For 10 crystals of space group P4/mmm, the table lists the effective electron mass and band gap as computed with optB88-vdW. I ran all calculations in VASP 6.6.1. The geometries come from an earlier relaxation with PBEsol, not from the method used for the properties.

```
crystal,electron mass (mₑ),band gap (eV)
LaYAl2O6,0.5,3.26
LuYAl2O6,0.5,3.02
ScH2F,1.0,2.21
BaHfAl2O6,0.6,2.13
LaH2F,0.9,2.13
BaCaTi2O6,0.6,1.84
YScAl2O6,0.7,1.82
Rb2PdCl4,1.0,1.60
K2PdCl4,0.9,1.45
Mg2Cd2SO3,0.2,0.30
```

Sorting the crystals by band gap reveals no clear pattern in the effective electron mass. I find a mean effective electron mass of 0.5 mₑ for the 6 crystals that contain oxygen, and of 0.9 mₑ for all others.